Selected point defects in crystals that contain gallium and their calculated defect formation energy, outward shift of the neighbours and maximum shift of a host atom

For 11 point defects in crystals that contain gallium, the defect formation energy, outward shift of the neighbours and maximum shift of a host atom given here were obtained from calculations with PBEsol, performed in GPAW 26.7.0.

\begin{tabular}{lrrrrr}
\hline
crystal & crystal structure & defect & defect formation energy (eV) & mean outward shift of neighbours (Å) & max. shift of a host atom (Å) \\
\hline
AlGa4As5 & R3m & As vacancy (site 2 of 5), cell of 29 atoms & 3.15 & -0.2 & 0.75 \\
Ga2AsP & R3m & As-on-P antisite, cell of 28 atoms & 0.12 & 0.1 & 0.06 \\
Al5GaAs6 & P3m1 & As vacancy (site 1 of 6), cell of 35 atoms & 3.77 & -0.3 & 0.50 \\
Ga3In4As7 & C2 & Ga-on-As antisite (next to 1 Ga and 3 In), cell of 28 atoms & 1.85 & 0.0 & 0.14 \\
Ga3Sb2As & P3m1 & Ga-on-As antisite, cell of 24 atoms & 1.36 & 0.0 & 0.08 \\
GaInTeSe & – & Se-on-Te antisite, sheet, cell of 36 atoms & -0.65 & 0.0 & 0.05 \\
Al7Ga & Cmmm & Al vacancy (next to 11 Al and 1 Ga), cell of 31 atoms & 0.76 & -0.1 & 0.09 \\
AgGaS2 & I-42d & Ag vacancy, cell of 31 atoms & 1.00 & -0.2 & 0.17 \\
Al3Ga5As8 & Cm & As-on-Ga antisite (site 1 of 5), cell of 32 atoms & 1.81 & 0.1 & 0.13 \\
ScTaGa2Pt2 & Pmc2\_1 & Pt vacancy (4-fold site), cell of 23 atoms & 1.99 & -0.6 & 0.98 \\
Ga2CS & R3m & Ga vacancy (3-fold site), cell of 27 atoms & 5.14 & 0.3 & 0.30 \\
\hline
\end{tabular}

- Of all the entries, the Ga vacancy in Ga2CS shows the highest defect formation energy (5.14 eV), while the Se-on-Te antisite in GaInTeSe shows the lowest defect formation energy (-0.65 eV).
- Crystals with a larger maximum shift of a host atom generally have a higher defect formation energy as well, although the relation is not strict.
- A counterexample is provided by the Pt vacancy in ScTaGa2Pt2 and the Ga vacancy in Ga2CS. With a maximum shift of a host atom of 0.98 Å, the Pt vacancy in ScTaGa2Pt2 exceeds the 0.30 Å of the Ga vacancy in Ga2CS in this respect, yet its defect formation energy is lower: 1.99 eV, as opposed to 5.14 eV for the Ga vacancy in Ga2CS.

The defects are treated as neutral, and their energies refer to the exchange of atoms with the pure elements.